# Table of films with (11-20) faces with surface energy, density of states near the Fermi level, work function and band gap

The following table holds surface energy, density of states near the Fermi level, work function and band gap of 7 films with (11-20) faces, as computed with PBEsol in Quantum ESPRESSO.

| crystal | crystal structure | film | surface energy (J/m²) | DOS within 0.2 eV of the Fermi level (states/eV per atom) | work function (eV) | band gap (eV) |
|---|---|---|---|---|---|---|
| Ba2N(11-20) | R-3m | 9.9 Å | 0.34 | 0.45 | 2.2 | 0.00 |
| TiAl2Co(11-20) | R3m | 8.5 Å | 1.44 | 0.80 | 3.6 | 0.00 |
| LaGa2(11-20) | P6/mmm | 10.7 Å | 1.37 | 0.87 | 3.9 | 0.00 |
| ZnCu6(11-20) | R-3m | 3.8 Å | 1.81 | 0.35 | 4.3 | 0.00 |
| CdAu(11-20) | WC type | 9.1 Å | 0.80 | 0.33 | 4.3 | 0.00 |
| In2AsP(11-20) | R-3m | 5.9 Å | 0.81 | 0.77 | 4.6 | 0.00 |
| CdCuSe2(11-20) | R3m | 6.0 Å | 0.43 | 0.93 | 5.5 | 0.00 |

Among these crystals, ZnCu6(11-20) shows the highest surface energy (1.81 J/m²), while Ba2N(11-20) shows the lowest (0.34 J/m²). We find no clear link between the surface energy and the density of states near the Fermi level for these crystals. CdAu(11-20) and In2AsP(11-20) have nearly the same surface energy (0.80 J/m² and 0.81 J/m²), but their density of states near the Fermi level differs clearly: 0.33 states/eV per atom against 0.77 states/eV per atom.